Below are maximum shift of a host atom, defect formation energy and density of states near the Fermi level of 9 oxygen interstitials. All values were calculated with PBEsol using Quantum ESPRESSO.

| crystal | crystal structure | defect | max. shift of a host atom (Å) | defect formation energy (eV) | DOS within 0.4 eV of the Fermi level (states/eV per atom) |
|---|---|---|---|---|---|
| K | fcc | O interstitial, cell of 28 atoms | 0.63 | -3.204 | 0.690 |
| Zr3Hf2NbN6 | P2/m | O interstitial, cell of 25 atoms | 0.38 | -0.134 | 0.285 |
| Ag3AsO4 | P-43n | O interstitial, cell of 33 atoms | 0.34 | 1.233 | 0.408 |
| TiNbC2 | P4/mmm | O interstitial, cell of 33 atoms | 0.29 | 1.650 | 0.305 |
| HfSi2 | Cmcm | O interstitial, cell of 31 atoms | 0.31 | -1.267 | 0.252 |
| TiB2 | P6/mmm | O interstitial, cell of 25 atoms | 0.21 | 2.471 | 0.182 |
| Hf8N5 | P-4m2 | O interstitial, cell of 27 atoms | 0.02 | -4.756 | 0.434 |
| TiTaC2 | R-3m | O interstitial, cell of 29 atoms | 0.23 | 1.935 | 0.283 |
| Hf2Cu | I4/mmm | O interstitial, cell of 28 atoms | 0.12 | -4.418 | 0.587 |

The density of states near the Fermi level and the defect formation energy tend to move in opposite directions across the table. Compare the O interstitial in TiNbC2 with the O interstitial in HfSi2: density of states near the Fermi level 0.305 states/eV per atom and 0.252 states/eV per atom, defect formation energy 1.650 eV and -1.267 eV. Here the higher density of states near the Fermi level comes with the higher defect formation energy.